**Table of band gap and volume per atom for crystals that contain hydrogen**

Calculations with PBEsol in VASP 6.6.1 provided the band gap and volume per atom of the 12 crystals that contain hydrogen listed here. The mean atomic mass is not a calculated result but follows directly from the formula.

| crystal | structure | band gap (eV) | volume per atom (Å³) | mean atomic mass (u) |
|---|---|---|---|---|
| AlGePbH | P3m1 | 0.000 | 18.32 | 77 |
| ZrMoH | Amm2 | 0.000 | 12.97 | 63 |
| HgGeH2O4 | Pmc2_1 | 0.413 | 9.66 | 42 |
| Ba2CuH6 | Cmce | 0.000 | 13.13 | 38 |
| KLuCdH6 | P3m1 | 0.622 | 10.59 | 37 |
| MnInH3 | R3m | 0.000 | 7.98 | 35 |
| Mg3CdH2F6 | C2/m | 4.852 | 12.06 | 25 |
| BaSrLi2H6 | P4/mmm | 1.728 | 11.50 | 24 |
| NiHO2 | Cmcm | 0.000 | 7.70 | 23 |
| KCuH2O2 | C2 | 2.292 | 13.77 | 23 |
| NaV2HO6 | R3 | 2.187 | 10.76 | 22 |
| CsP2H5O8 | P-1 | 5.470 | 12.19 | 20 |

Crystals with a higher mean atomic mass mostly have a smaller band gap. KLuCdH6 and NiHO2 run against this tendency. The mean atomic mass is 37 u for KLuCdH6 and 23 u for NiHO2, but the band gap of KLuCdH6, 0.622 eV, is larger than that of NiHO2, 0.000 eV.